The table lists the density, effective hole mass and minimum direct gap of 11 crystals that contain aluminium, calculated with PBEsol in the unnamed code.

| crystal | structure | density (g/cm³) | hole mass (mₑ) | minimum direct gap (eV) |
|---|---|---|---|---|
| Al2In3As2P3 | R3m | 4.378 | 0.15 | 0.66 |
| Al4GaSb5 | I-4 | 4.495 | 0.15 | 1.17 |
| Al4In3As4P3 | R3m | 4.197 | 0.20 | 0.84 |
| Al2In3P5 | Imm2 | 3.955 | 0.23 | 1.42 |
| Al3AsP2 | Imm2 | 2.841 | 0.31 | 1.46 |
| AlIn2N3 | Immm | 7.363 | 0.53 | 1.11 |
| Sc3AlInN5 | Cm | 5.281 | 0.59 | 1.42 |
| ScAlO3 | cubic perovskite | 4.239 | 0.63 | 2.27 |
| YScAl2O6 | I-42m | 4.885 | 1.06 | 3.02 |
| Al3Si5N9O | Pbcm | 3.275 | 1.27 | 1.62 |
| AlInC3N6 | R3c | 3.212 | 1.57 | 2.36 |

The minimum direct gap ranges from 0.66 eV for Al2In3As2P3 to 3.02 eV for YScAl2O6. Where the minimum direct gap is larger, the effective hole mass is usually larger too, although the relation is not strict. Al2In3P5 and AlIn2N3 run against this trend. The minimum direct gap of Al2In3P5 is larger (1.42 eV versus 1.11 eV), while its effective hole mass is smaller (0.23 mₑ versus 0.53 mₑ). The 3 crystals that contain oxygen have a mean minimum direct gap of 2.30 eV. For the remainder the mean is 1.30 eV.